**Results for crystals of space group I4/mmm: elastic constant C12 and shear modulus**

The values in this table come from MACE-MPA-0 calculations in MACE and cover the elastic constant C12 and shear modulus of 11 crystals of space group I4/mmm.

| crystal | C12 (GPa) | shear modulus (GPa) |
|---|---|---|
| BaLaBi | 17 | 15.11 |
| Rb2Li2Br2O | 28 | 8.83 |
| Sr5Se4O | 33 | 29.74 |
| Sc2AlN3 | 62 | 141.14 |
| Fe4Ni4Ir | 75 | 75.64 |
| Sr3Rh2O7 | 81 | 51.69 |
| Hf2MoSi6 | 120 | 89.32 |
| Sr3Al2O6 | 126 | 70.14 |
| Rh8Mo | 127 | 144.35 |
| Zr5C2N3 | 166 | 163.71 |
| ZrTa7C8 | 188 | 219.27 |

In general, the shear modulus rises with the elastic constant C12, although not in every case. Counter to this tendency, the shear modulus of Sr3Al2O6 (70.14 GPa) is lower than that of Sc2AlN3 (141.14 GPa), even though the elastic constant C12 of Sr3Al2O6 is higher (126 GPa vs 62 GPa).